We ran PBEsol+U calculations in VASP 6.6.1 for 12 crystals of space group C2/m and report their maximum atomic spin moment and band gap in the following table. The relaxation of the structures was carried out with PBEsol, before the calculations reported here. The column with the mean atomic mass needs no calculation, since the formula fixes it. Keep in mind that a calculation like this cannot tell whether each of these crystals can be made, and some are known only on paper.

```
crystal     max. spin moment of an atom (μB)  mean atomic mass (u)  band gap (eV)
LiCrO2                                   2.9                    23           2.88
NaCrO2                                   2.9                    27           2.73
KCrO2                                    2.9                    31           2.87
Na2Cu2TeO6                               0.7                    36           2.44
CrAgO2                                   2.9                    48           1.70
Cu2Ag2TeO6                               0.7                    51           0.89
BaFe2P2Cl2                               2.6                    55           0.00
BaFe2P2Br2                               2.6                    67           0.00
Mg2CuHg3O6                               0.8                    67           1.16
MnZnSe2                                  4.5                    70           0.83
CrAuO2                                   2.9                    70           1.03
TaFePb2O6                                4.3                    75           1.41
```

For LiCrO2 2.88 eV, NaCrO2 2.73 eV, KCrO2 2.87 eV, where one element moves down a group, the band gap shows no steady trend. In most cases, the crystal with the larger band gap has the lower mean atomic mass. Against the tendency, the mean atomic mass of TaFePb2O6 is higher than that of BaFe2P2Cl2 (75 u against 55 u), even though TaFePb2O6 has the larger band gap (1.41 eV against 0.00 eV).